**Crystals that contain molybdenum: density and mean nearest-neighbour distance**

This table holds density and mean nearest-neighbour distance for 17 crystals that contain molybdenum. The values come from optB88-vdW calculations in SIESTA 5.4.2. No calculation enters the mean atomic mass, which follows from the formula.

| crystal | structure | density (g/cm³) | mean atomic mass (u) | mean nearest-neighbour distance (Å) |
|---|---|---|---|---|
| TaWMo2 | P2/m | 14.1 | 139 | 2.7602 |
| Ta2Mo3 | R-3m | 12.9 | 130 | 2.7539 |
| NbMo | CsCl type | 9.3 | 94 | 2.7978 |
| Zr2HfMoN4 | Cm | 8.9 | 64 | 2.2576 |
| MoN | P6_3mc | 8.9 | 55 | 2.1593 |
| W3MoSi8 | P2/m | 8.6 | 73 | 2.6191 |
| Ni3Pt2MoSi6 | P4mm | 8.5 | 69 | 2.3938 |
| Zr2HfMoC2N2 | Cm | 8.5 | 64 | 2.2551 |
| VMo | CsCl type | 8.4 | 73 | 2.6621 |
| TaNbMoP3 | Amm2 | 8.2 | 77 | 2.5216 |
| Ti2Mo3 | R-3m | 8.0 | 77 | 2.6896 |
| MoN | I4/mmm | 7.7 | 55 | 2.0935 |
| IrMoO5 | Pmma | 7.5 | 53 | 1.9216 |
| VMoSe4 | P-6m2 | 6.0 | 77 | 2.5483 |
| TaMoS4 | P-6m2 | 5.9 | 68 | 2.4610 |
| TiMoSi4 | F222 | 5.0 | 43 | 2.5314 |
| Ca2TiMoO6 | Fm-3m | 4.4 | 32 | 2.1118 |

The mean nearest-neighbour distance is largest for NbMo (2.7978 Å) and smallest for IrMoO5 (1.9216 Å). As a rule, a higher mean atomic mass goes with a larger mean nearest-neighbour distance in this table. Compare Zr2HfMoC2N2 and TiMoSi4: the mean atomic mass is 64 u against 43 u, the mean nearest-neighbour distance 2.2551 Å against 2.5314 Å, so Zr2HfMoC2N2 combines a higher mean atomic mass with a mean nearest-neighbour distance that is smaller.